**Films with (11-20) faces: minimum direct gap, ionisation energy and electron affinity**

The table lists the minimum direct gap, ionisation energy and electron affinity of 10 films with (11-20) faces, all calculated with HSE06@PBE in GPAW 26.7.0. A prior relaxation with PBE supplies the crystal structures for these calculations.

```
crystal          crystal structure    film  minimum direct gap (eV)  ionisation energy (eV)  electron affinity (eV)
KBiS2(11-20)                  R-3m   6.2 Å                     1.44                   4.683                   3.244
GaBP2(11-20)                  P3m1   8.8 Å                     1.74                   5.341                   4.003
Al2SbP(11-20)                  R3m   8.3 Å                     1.87                   5.434                   3.912
BP(11-20)                 wurtzite  14.4 Å                     2.00                   5.580                   4.056
ZnBeTeS(11-20)                 R3m   3.9 Å                     4.18                   6.557                   2.498
CdHgS2(11-20)                 P3m1   8.4 Å                     2.15                   6.579                   4.429
GaAlN2(11-20)                 P3m1   6.3 Å                     3.41                   6.731                   3.321
ZnBeO2(11-20)                 P3m1   8.9 Å                     4.19                   7.432                   3.241
Li2WGeO6(11-20)                R-3  10.1 Å                     3.98                   7.915                   3.970
CaClF(11-20)              P6_3/mmc   5.9 Å                     6.40                   7.952                   1.550
```

A larger minimum direct gap usually goes with a higher ionisation energy, although the trend is not strict. ZnBeTeS(11-20) and GaAlN2(11-20) run against this trend: ZnBeTeS(11-20) has the larger minimum direct gap (4.18 eV against 3.41 eV), yet its ionisation energy is lower, 6.557 eV against 6.731 eV. Averaged over the 3 crystals that contain phosphorus, the ionisation energy comes to 5.452 eV, compared with 6.836 eV for the rest.